## Computed effective hole mass and band gap of selected crystals that contain potassium

The effective hole mass and band gap shown for the following 8 crystals that contain potassium were obtained by calculation, with LAK as the method and VASP 6.6.1 as the code.

| crystal | structure | hole mass (mₑ) | band gap (eV) |
|---|---|---|---|
| CsKSn2P2 | P3m1 | 0.4 | 1.042 |
| KI | CsCl type | 0.9 | 4.064 |
| KLaTeS | R3m | 0.7 | 2.104 |
| K2IBr | P4/mmm | 1.1 | 4.624 |
| KBeSb | P6_3/mmc | 0.3 | 1.227 |
| KYZr2O6 | Amm2 | 1.7 | 4.302 |
| KLaHf2O6 | I-42m | 1.4 | 4.700 |
| KSn4P3O12 | R3c | 2.1 | 4.007 |

The band gap ranges from 1.042 eV for CsKSn2P2 to 4.700 eV for KLaHf2O6. In most cases, a crystal whose effective hole mass is larger also has a larger band gap. One exception is KSn4P3O12. Its effective hole mass of 2.1 mₑ is larger than the 1.1 mₑ of K2IBr, but its band gap, 4.007 eV, is smaller than that of K2IBr, 4.624 eV.